Crystals that contain tellurium compared by elastic constant C11, electronic permittivity and transverse speed of sound

Using PBEsol in the unnamed code, elastic constant C11, electronic permittivity and transverse speed of sound were calculated for 7 crystals that contain tellurium, and the table gives the results. Unlike the other columns, the mean atomic mass comes from the formula, not from the calculations.

```
crystal            mean atomic mass (u)  C11 (GPa)  electronic relative permittivity  transverse speed of sound (km/s)
BeTeO4 (I-4)                       33.4      54.11                               3.1                              2.15
Mg3TeSeS (P3m1)                    51.9      65.61                               5.0                              2.08
In2TeS4 (I4/m)                     69.4      46.14                               8.3                              1.80
LiAl2AgTe4 (I-4)                   84.9      52.05                               7.6                              1.77
MgGa2Te4 (I-4)                     96.3      40.96                               9.3                              1.75
KNaAl2Te4 (I422)                   78.3      33.41                               7.3                              1.75
Mg2BeCd2Te5 (R3m)                  92.0      60.32                               7.2                              1.69
```

At the top of the range, BeTeO4 reaches a transverse speed of sound of 2.15 km/s. At the bottom stands Mg2BeCd2Te5 with 1.69 km/s. In most cases, the transverse speed of sound is lower where the mean atomic mass is higher. LiAl2AgTe4 runs against this: its mean atomic mass is higher than that of KNaAl2Te4 (84.9 u against 78.3 u), yet its transverse speed of sound, 1.77 km/s, is higher than the 1.75 km/s of KNaAl2Te4.